Table of outward shift of the neighbours and defect formation energy for point defects in crystals that contain arsenic

The table below lists the outward shift of the neighbours and defect formation energy of 12 point defects in crystals that contain arsenic. All values were calculated with PBE in VASP 6.6.1.

| crystal | crystal structure | defect | mean outward shift of neighbours (Å) | defect formation energy (eV) |
|---|---|---|---|---|
| AlIn2As3 | I-4m2 | In vacancy, cell of 29 atoms | -0.339 | 3.3 |
| Al7As3P4 | R3m | P vacancy (site 2 of 4), cell of 41 atoms | -0.210 | 4.1 |
| Ga2In3As2P3 | R3m | Ga-on-In antisite (next to 3 As and 1 P), cell of 30 atoms | -0.140 | -0.4 |
| NiAsSe | P2_13 | Ni vacancy, cell of 23 atoms | -0.005 | 1.7 |
| SrPtAs | P6_3/mmc | Pt vacancy, cell of 23 atoms | 0.054 | 1.2 |
| InPd5As | P4/mmm | In-on-As antisite, cell of 28 atoms | 0.106 | 1.0 |
| TiAs | P6_3/mmc | As vacancy (site 2 of 2), cell of 31 atoms | 0.118 | 1.5 |
| Al2Ga3AsP4 | Imm2 | Al-on-P antisite (next to 3 Al and 1 Ga), cell of 30 atoms | 0.130 | 3.9 |
| In4Sb3As | P-43m | Sb-on-As antisite, cell of 32 atoms | 0.143 | 0.1 |
| Al2GaBAs4 | Pm | As vacancy (site 4 of 4), cell of 31 atoms | 0.144 | 3.0 |
| Al2SbAs | Cm | Sb-on-Al antisite (site 4 of 6), cell of 24 atoms | 0.244 | 1.8 |
| SrNi2As2 | I4/mmm | As vacancy, +1.2% biaxial strain in the (001) plane, cell of 24 atoms | 0.565 | 1.7 |

The outward shift of the neighbours ranges from -0.339 Å for the In vacancy in AlIn2As3 to 0.565 Å for the As vacancy in SrNi2As2. The outward shift of the neighbours does not follow the defect formation energy in any clear way across the crystals listed.

The defects are neutral, and their energies are for atoms exchanged with the pure elements.